For 17 crystals with the half-Heusler structure we calculated the lattice parameter a and band gap with SCAN, using GPAW. The results are collected in the table below.

```
crystal	a (Å)	band gap (eV)
AlInAu	6.2460	0.00
AlInCu	5.9815	0.00
AlInPd	6.1271	0.00
HfIrAs	6.0368	0.00
MgCuSb	6.1487	0.00
YNiSb	6.2874	0.44
ZrIrAs	6.0714	0.48
TiNiSn	5.8743	0.55
TiInAu	6.2438	0.65
HfNiSi	5.7277	0.91
TiNiSi	5.5292	0.91
TiCoBi	5.9459	1.07
HfIrSb	6.2352	1.23
ZrSO	5.7437	1.55
CsNaSe	7.8487	1.93
RbNaSe	7.5342	2.25
KNaSe	7.2580	2.55
```

The series KNaSe 2.55 eV, RbNaSe 2.25 eV, CsNaSe 1.93 eV replaces a single element by the next one down its group, and each replacement lowers the band gap. There is no clear connection here between lattice parameter a and band gap.